Distance to the site's neighbours, maximum gap near the Fermi level and substitution energy of point defects in crystals that contain potassium

The table lists the distance to the site's neighbours, maximum gap near the Fermi level and substitution energy of 11 point defects in crystals that contain potassium. All values were calculated with PBEsol in VASP.

```
crystal,crystal structure,defect,mean distance to neighbours (Å),max. gap near the Fermi level (eV),substitution energy (eV)
K3Mo2IO7,P6_3/mmc,"W-doped, cell of 26 atoms",1.795,2.857,-0.27
RbKSn2O3,R-3m,"Sb-doped, cell of 28 atoms",1.997,0.823,1.28
K2CdSe2O6,R-3m,"Bi-doped, cell of 44 atoms",2.009,3.350,2.25
KS,P-62m,"Se-doped, cell of 36 atoms",2.280,1.325,0.12
KClO3,R3m,"Sr-doped, cell of 35 atoms",2.697,4.563,0.48
K2ZrO3,Pnma,"Ba-doped, cell of 24 atoms",2.722,3.524,0.16
KLaTi2O6,P4/mmm,"Ba-doped, cell of 40 atoms",2.760,1.903,3.75
KBe2BO3F2,R32,"Ra-doped, cell of 36 atoms",2.770,5.631,0.99
KNaMg2F6,P4/mmm,"Rb-doped, cell of 40 atoms",2.848,6.516,0.16
K3Nb3B2O12,P31m,"Cs-doped, cell of 40 atoms",3.126,2.429,0.32
K4HgP2,R-3m,"Na-doped, cell of 28 atoms",3.557,0.943,0.25
```

Across these crystals, the maximum gap near the Fermi level and the substitution energy varied without any clear relation to each other. The substitution energy was highest for Ba-doped KLaTi2O6 and lowest for W-doped K3Mo2IO7, with values of 3.75 eV and −0.27 eV. All defects were treated as neutral. Their energies refer to atoms exchanged with the pure elements.